## Crystals of space group P-6m2, with volume per atom and elastic constant C44

Given below are volume per atom and elastic constant C44 of 15 crystals of space group P-6m2, as calculated with PET-OMAD-S using UPET 0.3.1. Calculations of this kind do not show whether all of these crystals can be made. Some exist only on paper.

| crystal | volume per atom (Å³) | C44 (GPa) |
|---|---|---|
| TaNb2C3 | 11.33 | 75.9 |
| K2Be2BiAs | 25.50 | 15.0 |
| Ti4ZnSnN2 | 13.33 | 81.7 |
| Al4As2S3 | 19.53 | 1.4 |
| TiWSi2 | 14.61 | 169.5 |
| BaAgAs | 27.08 | 20.1 |
| Ti6InPb | 17.70 | 12.3 |
| Mo2AsN | 12.62 | 121.2 |
| TaNb4CN4 | 10.78 | 164.9 |
| CuSn4As3 | 22.77 | 8.5 |
| ZrGeN2 | 12.24 | 44.5 |
| W4MoN5 | 10.06 | 80.8 |
| Ta6AlSiC4 | 12.85 | 169.4 |
| AgAu2Sn | 21.14 | 29.8 |
| ZrTaCu2 | 15.85 | 47.0 |

The elastic constant C44 ranges from 1.4 GPa for Al4As2S3 to 169.5 GPa for TiWSi2. Where the elastic constant C44 is higher, the volume per atom is usually smaller.

Against this trend, the volume per atom of TiWSi2 (14.61 Å³) is larger than that of TaNb2C3 (11.33 Å³), even though the elastic constant C44 of TiWSi2 (169.5 GPa) is higher than that of TaNb2C3 (75.9 GPa). The 3 crystals that contain carbon have a mean elastic constant C44 of 136.7 GPa, the others a mean of 52.6 GPa.